Mean nearest-neighbour distance and formation energy of crystals of four elements

We calculate the mean nearest-neighbour distance and formation energy of 10 crystals of four elements with PBE in GPAW, and the following table reports the results. We derive the mean atomic mass from the formula alone, not from the calculations.

| crystal | structure | mean nearest-neighbour distance (Å) | formation energy (eV/atom) | mean atomic mass (u) |
|---|---|---|---|---|
| Rb2InAuI6 | P4/mmm | 3.17 | −0.90 | 124 |
| YNi2B2C | I4/mmm | 1.86 | −0.54 | 40 |
| Cd2ClOF | Cmme | 2.30 | −1.34 | 59 |
| CsGaTeS | Cc | 2.71 | −0.90 | 91 |
| GePbTeS | Pmmn | 2.91 | −0.28 | 110 |
| SnPb2TeS2 | P3m1 | 3.00 | −0.44 | 121 |
| Hf2TaVC2 | Cm | 2.16 | −0.54 | 102 |
| Sr2TiTaO6 | P4/mmm | 2.15 | −3.02 | 50 |
| Al2Ga2InSb5 | Cm | 2.70 | −0.16 | 92 |
| Co6NiPtSi8 | R3 | 2.34 | −0.52 | 52 |

- Among these crystals, Rb2InAuI6 has the largest mean nearest-neighbour distance, 3.17 Å, and YNi2B2C the smallest, 1.86 Å.
- The table shows a general tendency for the mean atomic mass to rise as the mean nearest-neighbour distance rises.
- One exception concerns CsGaTeS and Hf2TaVC2: CsGaTeS has the larger mean nearest-neighbour distance, 2.71 Å compared with 2.16 Å, but its mean atomic mass, 91 u, is lower than the 102 u of Hf2TaVC2.
- Hf2TaVC2 and Sr2TiTaO6 have nearly the same mean nearest-neighbour distance, 2.16 Å and 2.15 Å, yet their mean atomic mass differs clearly: 102 u against 50 u.